### Values of maximum gap near the Fermi level, change in volume per atom and distance to the site's neighbours in point defects in crystals that contain barium

All values in the table were calculated with PBEsol using Quantum ESPRESSO. They cover the maximum gap near the Fermi level, change in volume per atom and distance to the site's neighbours of 14 point defects in crystals that contain barium.

```
crystal     crystal structure                      defect  max. gap near the Fermi level (eV)  change in volume (%)  mean distance to neighbours (Å)
Ba2TiPbO6                P4mm   V-doped, cell of 40 atoms                                 0.7                  0.90                           1.8352
BaCd2P2                 P-3m1  Ge-doped, cell of 30 atoms                                 0.4                  0.65                           2.6912
BaSrZr2O6                Imm2                    8.33% Cl                                 3.3                  5.43                           2.4920
BaCu2O2              I4_1/amd                     12.5% H                                 1.4                 -0.10                           1.6177
Ba3MgNb2O9              P-3m1                    16.7% Ti                                 2.8                 -0.45                           2.0013
Ba2ZrHfO6               Fm-3m   K-doped, cell of 40 atoms                                 3.5                 -0.12                           2.9977
Ba2SiO4                  Pnma  La-doped, cell of 28 atoms                                 4.3                 -0.34                           2.4206
BaI2                    P-62m                    8.33% Te                                 1.9                 -0.30                           3.9314
Ba3Hf2SnO9              P-3m1   N-doped, cell of 30 atoms                                 3.0                  0.65                           2.1431
BaGeP2O8                 C2/m   F-doped, cell of 36 atoms                                 3.7                  2.51                           1.6293
BaAlBO3F2               P-62c  Sr-doped, cell of 48 atoms                                 6.2                 -1.44                           2.8149
BaTiO3                    R3m                      25% In                                 3.0                  4.61                           2.1454
Ba2ZrPbO6                I4/m                     16.7% N                                 1.1                  2.22                           2.1600
Ba3Zr2O7               I4/mmm                    14.3% Cl                                 2.8                  8.91                           2.6566
```

The change in volume per atom does not follow the distance to the site's neighbours in any clear way.